## Crystals that contain tin: formation energy, volume per atom and net spin moment per atom outside the frozen 4f shells

We calculated the formation energy, volume per atom and net spin moment per atom outside the frozen 4f shells of 10 crystals that contain tin. The method was PBE, and the program was VASP 6.6.1. The mean atomic mass is not a calculated result. It follows directly from the chemical formula. These calculations say nothing about whether all the crystals can be made. A few of them exist only on paper.

```
crystal      structure  formation energy (eV/atom)  volume per atom (Å³)  net moment per atom, without frozen 4f (μB)  mean atomic mass (u)
TbFe5Sn           Pnma                      -0.097                  15.2                                         1.46                 79.55
TmV2Sn2           Pbcm                      -0.098                  20.8                                         0.00                101.65
DyFe6Sn6          Cmcm                      -0.107                  17.5                                         1.00                 93.06
HoMn6Ge2Sn4     P6/mmm                      -0.209                  16.5                                         0.97                 85.74
Er2Fe2CoSn5       Ibam                      -0.214                  20.4                                         0.26                109.87
TbNiSn3          Pm-3m                      -0.233                  22.6                                         0.00                114.75
TmNiSn4           Cmmm                      -0.315                  23.3                                         0.00                117.08
Sm2Zn4CoSn        Cmcm                      -0.348                  20.0                                         0.10                 92.49
TbNi2Sn3          Pbcm                      -0.450                  20.2                                         0.00                105.41
NdNiSn            Pnma                      -0.627                  21.9                                         0.00                107.21
```

Net spin moment per atom outside the frozen 4f shells and volume per atom tend to move in opposite directions. Where the net spin moment per atom outside the frozen 4f shells is larger, the volume per atom is usually smaller. Compare DyFe6Sn6 with HoMn6Ge2Sn4. The net spin moment per atom outside the frozen 4f shells is 1.00 μB for DyFe6Sn6 and 0.97 μB for HoMn6Ge2Sn4. The volume per atom, however, is 17.5 Å³ for DyFe6Sn6 and 16.5 Å³ for HoMn6Ge2Sn4, so that of DyFe6Sn6 is larger. Splitting the table helps here. The 3 crystals that contain iron average 0.91 μB in net spin moment per atom outside the frozen 4f shells, and the rest average 0.15 μB.